## Table of maximum gap near the Fermi level and maximum shift of a host atom for point defects in crystals that contain sulfur

For 8 point defects in crystals that contain sulfur, the maximum gap near the Fermi level and maximum shift of a host atom given below were calculated with GFN1-xTB using tblite.

| crystal | crystal structure | defect | max. gap near the Fermi level (eV) | max. shift of a host atom (Å) |
|---|---|---|---|---|
| WMoS4 | P-3m1 | Mo-on-W antisite, cell of 48 atoms | 0.8 | 0.0 |
| W3MoSe5S3 | P3m1 | S-on-Se antisite (site 2 of 5), cell of 36 atoms | 1.0 | 0.0 |
| W3MoS8 | Imm2 | S vacancy (site 2 of 4), cell of 23 atoms | 0.3 | 0.1 |
| W2SeS3 | P3m1 | H interstitial, cell of 25 atoms | 1.0 | 0.2 |
| WSeS | – | Se vacancy (site 3 of 3), sheet, cell of 26 atoms | 1.4 | 0.2 |
| W5Se4S6 | Cm | Se interstitial, cell of 31 atoms | 0.7 | 0.5 |
| WMoSe2S2 | P-6m2 | S interstitial, cell of 25 atoms | 0.8 | 0.6 |
| W3Se2S4 | P3m1 | Se interstitial, cell of 37 atoms | 1.0 | 1.6 |

The Se vacancy in WSeS shows the largest maximum gap near the Fermi level in the table (1.4 eV), while the S vacancy in W3MoS8 shows the smallest maximum gap near the Fermi level (0.3 eV). In these crystals, the maximum gap near the Fermi level and the maximum shift of a host atom do not appear to be related in any clear way. A mean maximum gap near the Fermi level of 0.7 eV applies to the 4 crystals that contain molybdenum, while the rest average 1.0 eV.